## Shear modulus and lattice parameter b in a set of crystals of space group F222

Here I have collected shear modulus and lattice parameter b for 14 crystals of space group F222. All values were calculated with PET-MAD-S 1.6, using UPET.

| crystal | shear modulus (GPa) | b (Å) |
|---|---|---|
| TiVSi4 | 131 | 8.045 |
| TiWSi4 | 136 | 8.107 |
| NbWSi4 | 135 | 8.163 |
| TiVSi2Ge2 | 110 | 8.270 |
| TiNbSi4 | 126 | 8.294 |
| TiVGe4 | 88 | 8.458 |
| TiNbSi2Ge2 | 107 | 8.505 |
| HfTiSi2Ge2 | 84 | 8.609 |
| TiNbGe4 | 91 | 8.643 |
| ZrTiSi2Ge2 | 78 | 8.701 |
| HfNbGe4 | 92 | 8.752 |
| ZrNbGe4 | 90 | 8.834 |
| TaNbGe4 | 102 | 8.892 |
| Cd2CuAuPb2 | 11 | 9.885 |

- Of all entries, TiWSi4 shows the highest shear modulus (136 GPa) and Cd2CuAuPb2 the lowest (11 GPa).
- Crystals with a higher shear modulus tend to have a smaller lattice parameter b, though not in every case.
- TaNbGe4 and HfTiSi2Ge2 go against this tendency. TaNbGe4 has the higher shear modulus (102 GPa against 84 GPa), yet its lattice parameter b is larger (8.892 Å against 8.609 Å).
- The series TiNbGe4 91 GPa, ZrNbGe4 90 GPa, HfNbGe4 92 GPa shows no steady trend in the shear modulus down the group.
- The mean shear modulus is 113 GPa for the 8 crystals that contain silicon and 79 GPa for the rest.